**Point defects in crystals that contain selenium: distance to the site's neighbours and substitution energy**

Using the unnamed code and PBE, the distance to the site's neighbours and substitution energy were calculated for 20 point defects in crystals that contain selenium, as listed in the table below.

```
crystal      crystal structure                                                                defect  mean distance to neighbours (Å)  substitution energy (eV)
Ta2PdSe3S3                   –                                     Bi-doped, sheet, cell of 27 atoms                            2.925                     1.390
Pb4TeSeS2                  R3m                                            Br-doped, cell of 32 atoms                            3.246                     0.073
HfPtSe2S2                 Imm2                                            Bi-doped, cell of 24 atoms                            2.812                     3.771
Cu2GeSe3                  Imm2                                            In-doped, cell of 30 atoms                            2.638                    -0.697
Mo2TeSe2S                    –                                     Sn-doped, sheet, cell of 36 atoms                            2.914                     1.608
Zn3SeS2                   P3m1                                             I-doped, cell of 48 atoms                            2.794                     2.101
TaMoSe4                      –                                     Cl-doped, sheet, cell of 36 atoms                            2.535                    -0.711
GaCuSeS                     Cc  Br-doped, +0.75% biaxial strain in the (001) plane, cell of 32 atoms                            2.702                     1.420
Pt4Se7S                      –                                     Sb-doped, sheet, cell of 24 atoms                            2.744                     0.960
TaWSe4                       –                                     Fe-doped, sheet, cell of 36 atoms                            2.446                     1.453
MgZnSe2                   P3m1                                            Al-doped, cell of 36 atoms                            2.492                     0.842
SnPb2Se3                 P-3m1                                            In-doped, cell of 24 atoms                            3.004                     0.237
Bi3SbTe3Se3                  –                                     Br-doped, sheet, cell of 20 atoms                            3.092                    -0.002
TiSnSe3S                     –                                     As-doped, sheet, cell of 36 atoms                            2.446                     0.793
CdHgTeSe                   R3m                                            As-doped, cell of 28 atoms                            2.615                     1.418
TiSeS                        –                                      P-doped, sheet, cell of 36 atoms                            2.437                     1.582
AlAgSe2             I2_12_12_1   Pb-doped, −1.5% biaxial strain in the (100) plane, cell of 32 atoms                            2.936                     1.416
InAgSe2                  I-42d                                            Mg-doped, cell of 32 atoms                            2.640                    -1.361
TiSe2O6                 P2_1/c                                            Ta-doped, cell of 36 atoms                            1.988                     0.880
TaSn2Se3S3                   –                                     Te-doped, sheet, cell of 27 atoms                            2.936                     0.611
```

The distance to the site's neighbours ranges from 1.988 Å for Ta-doped TiSe2O6 up to 3.246 Å for Br-doped Pb4TeSeS2. No clear link between the substitution energy and the distance to the site's neighbours shows up in these results. The 3 crystals that contain titanium have a mean distance to the site's neighbours of 2.290 Å, the others one of 2.792 Å. Each defect is neutral, and its energy is taken relative to the pure elements, with which atoms are exchanged.